## Calculated density, mean nearest-neighbour distance and density of states near the Fermi level for crystals of space group Cmmm

Using VASP with PBE, we calculated the density, mean nearest-neighbour distance and density of states near the Fermi level for 8 crystals of space group Cmmm. The table shows what came out. Unlike the other columns, the mean atomic mass is not calculated here but taken from the formula.

\begin{tabular}{lrrrr}
\hline
crystal & density (g/cm³) & mean atomic mass (u) & mean nearest-neighbour distance (Å) & DOS within 0.2 eV of the Fermi level (states/eV per atom) \\
\hline
AlFe2B2 & 5.81 & 32.06 & 2.011 & 0.39 \\
CaEuAl8 & 3.20 & 40.79 & 2.745 & 0.35 \\
VWO4 & 7.61 & 49.80 & 1.966 & 0.44 \\
V3Mn & 6.82 & 51.94 & 2.462 & 0.98 \\
VWSi4 & 7.22 & 57.85 & 2.585 & 0.33 \\
Al3Rh2Ru & 7.96 & 64.64 & 2.581 & 0.22 \\
ReMo & 15.22 & 141.08 & 2.713 & 0.93 \\
Ta3Nb & 14.45 & 158.94 & 2.870 & 1.44 \\
\hline
\end{tabular}

The density spans from 3.20 g/cm³ for CaEuAl8 to 15.22 g/cm³ for ReMo. Crystals with a higher density mostly have a higher mean atomic mass as well. AlFe2B2 and CaEuAl8 go against this. Although AlFe2B2 has the higher density of the two, 5.81 g/cm³ against 3.20 g/cm³, its mean atomic mass is lower, 32.06 u against 40.79 u. Although the atoms of CaEuAl8 are heavier, it is the less dense of the two because they take up more room, with a volume per atom of 21.154 Å³ against 9.163 Å³ for AlFe2B2. Density is the mean atomic mass divided by the volume per atom, so the extra room outweighs the extra mass. Taking only the 3 crystals that contain aluminium, we get a mean density of 5.66 g/cm³. The other crystals give 10.26 g/cm³.